**Results for mean nearest-neighbour distance and formation energy of crystals with the rock-salt structure that contain nitrogen**

Calculated values of the mean nearest-neighbour distance and formation energy are reported here for 7 crystals with the rock-salt structure that contain nitrogen. All calculations were carried out in VASP at the r2SCAN+rVV10 level.

```
crystal,mean nearest-neighbour distance (Å),formation energy (eV/atom)
HfN,2.25,-2.07
MoN,2.16,-0.19
ZrN,2.29,-2.07
NbN,2.20,-1.08
InN,2.32,-0.04
TaN,2.20,-1.04
TiN,2.12,-2.06
```

Of all entries, InN has the largest mean nearest-neighbour distance, at 2.32 Å, while TiN has the smallest, at 2.12 Å. Across these crystals, the formation energy gives no clear indication of the mean nearest-neighbour distance. When one element is replaced by heavier members of its group, the mean nearest-neighbour distance varies without a consistent direction: TiN 2.12 Å, ZrN 2.29 Å, HfN 2.25 Å.